Calculated mean nearest-neighbour distance and density of states near the Fermi level for crystals of space group P-62m

Below are the mean nearest-neighbour distance and density of states near the Fermi level of 9 crystals of space group P-62m. The calculations used PBEsol as implemented in VASP.

```
crystal   mean nearest-neighbour distance (Å)  DOS within 0.2 eV of the Fermi level (states/eV per atom)
PdIrSi                                 2.4134                                                       0.65
TiOsP                                  2.4449                                                       0.72
LuRuB                                  2.4543                                                       0.74
Zr2Si                                  2.7623                                                       0.79
Re3Bi2S3                               2.4887                                                       0.87
RuN                                    1.9707                                                       0.93
Sc6FeSb2                               2.7989                                                       0.97
Sc6GaTe2                               2.8564                                                       1.19
La8Te                                  3.3759                                                       1.49
```

Crystals with a higher density of states near the Fermi level mostly have a larger mean nearest-neighbour distance as well. RuN and LuRuB run counter to this tendency. The density of states near the Fermi level of RuN (0.93 states/eV per atom) exceeds that of LuRuB (0.74 states/eV per atom), whereas the mean nearest-neighbour distance of RuN (1.9707 Å) is smaller than that of LuRuB (2.4543 Å). The mean nearest-neighbour distance ranges from 1.9707 Å for RuN to 3.3759 Å for La8Te.